## Computed density and mean nearest-neighbour distance of crystals of three elements

Here we gather the calculated density and mean nearest-neighbour distance of 12 crystals of three elements. Every value was obtained with r2SCAN using VASP.

| crystal | density (g/cm³) | mean nearest-neighbour distance (Å) |
|---|---|---|
| Ba2PI (R-3m) | 4.4 | 3.335 |
| Lu3Sc5Se (P-62m) | 6.1 | 3.023 |
| Mg3Cu3Bi4 (P-43m) | 6.9 | 2.752 |
| Sr2AuN (Cmcm) | 6.8 | 2.694 |
| CuAuSn2 (R3) | 9.9 | 2.651 |
| Zr3Ti5Si8 (Pmm2) | 4.8 | 2.646 |
| Ni2PdSn (Heusler) | 10.3 | 2.614 |
| GaIn5As6 (P3m1) | 5.5 | 2.595 |
| Hg6SeS5 (P3m1) | 7.5 | 2.580 |
| Y3Sc4N7 (Cm) | 5.0 | 2.278 |
| Al3Ga5N8 (P3m1) | 5.1 | 1.914 |
| MgAl2O4 (I4/mmm) | 3.4 | 1.752 |

Of all the crystals in the table, Ni2PdSn has the highest density, at 10.3 g/cm³, whereas MgAl2O4 has the lowest density, at 3.4 g/cm³. For this set of crystals, the mean nearest-neighbour distance and the density vary largely independently of one another.